Band gap and Grüneisen parameter of crystals with the rock-salt structure

This table contains 6 crystals with the rock-salt structure. Their band gap and Grüneisen parameter were computed with LDA in VASP 6.6.1.

<table>
<tr><th>crystal</th><th>band gap (eV)</th><th>Grüneisen parameter at 300 K</th></tr>
<tr><td>SrTe</td><td>1.41</td><td>1.443</td></tr>
<tr><td>ScN</td><td>0.00</td><td>1.733</td></tr>
<tr><td>LiCl</td><td>6.51</td><td>1.806</td></tr>
<tr><td>TaC</td><td>0.00</td><td>1.986</td></tr>
<tr><td>LiI</td><td>4.27</td><td>2.006</td></tr>
<tr><td>PbSe</td><td>0.00</td><td>2.090</td></tr>
</table>

The Grüneisen parameter ranges from 1.443 for SrTe to 2.090 for PbSe. The band gap shows no clear dependence on the Grüneisen parameter among these crystals.